The table below lists the volume per atom and effective hole mass of 11 crystals that contain calcium, all calculated with PBEsol in the unnamed code.

| crystal | structure | volume per atom (Å³) | hole mass (mₑ) |
|---|---|---|---|
| Ca3VO4 | Pm-3m | 12.39 | 3.334 |
| SrCaPt3O8 | R3m | 13.60 | 2.596 |
| CaBeO4 | P2_1/c | 9.28 | 2.394 |
| BaCaZr2O6 | I-42m | 13.71 | 1.276 |
| Ca2ZnCdO4 | Pmm2 | 12.37 | 1.054 |
| CaZn3O4 | R3m | 12.97 | 0.998 |
| SrCaZr2O6 | I-42m | 13.31 | 0.955 |
| CaZr2PbS6 | Pmm2 | 24.96 | 0.745 |
| Ca3MgSe4 | Imm2 | 29.30 | 0.381 |
| CaInAsO | P6_3mc | 20.88 | 0.197 |
| Ca6BiSbN2 | Fm-3m | 22.44 | 0.121 |

The volume per atom spans a range from 9.28 Å³ for CaBeO4 to 29.30 Å³ for Ca3MgSe4. As a rule, crystals with a larger volume per atom tend to have a smaller effective hole mass, though the tendency is not strict. Compare SrCaPt3O8 with Ca2ZnCdO4. Although SrCaPt3O8 has the larger volume per atom (13.60 Å³ versus 12.37 Å³), its effective hole mass of 2.596 mₑ is larger than that of Ca2ZnCdO4, which is 1.054 mₑ. The pair of Ca3VO4 and CaBeO4 also runs against the trend. The volume per atom of Ca3VO4 is larger, at 12.39 Å³ compared with 9.28 Å³ for CaBeO4, but its effective hole mass of 3.334 mₑ is larger than the 2.394 mₑ found for CaBeO4.